### Table of density and mean nearest-neighbour distance: crystals that contain aluminium

The density and mean nearest-neighbour distance below were calculated for 8 crystals that contain aluminium with LDA, using VASP. The mean atomic mass is derived from the formula alone.

```
crystal      structure  mean atomic mass (u)  density (g/cm³)  mean nearest-neighbour distance (Å)
InAlSb2          P-4m2                 96.33              5.1                                 2.70
Al4Ir2Ru2Mo       P3m1                 87.83              8.9                                 2.47
SrMg4Al          P-6m2                 35.30              2.4                                 3.00
TaAlOs2        Heusler                147.10             16.8                                 2.66
GaAlN2             R3m                 31.18              4.8                                 1.89
TiAl4Cu         I4/mmm                 36.56              3.4                                 2.60
Sc4Al2CuAg      P4/mmm                 50.65              4.6                                 2.85
LuScAl2O6        I-42m                 36.99              6.6                                 1.91
```

Crystals with a higher density mostly have a higher mean atomic mass as well. Against this tendency, the density of GaAlN2 exceeds that of TiAl4Cu (4.8 g/cm³ against 3.4 g/cm³), while its mean atomic mass is lower: 31.18 u against 36.56 u. More room per atom makes TiAl4Cu the less dense crystal: 17.78 Å³, against 10.69 Å³ for GaAlN2. That more than offsets its heavier atoms.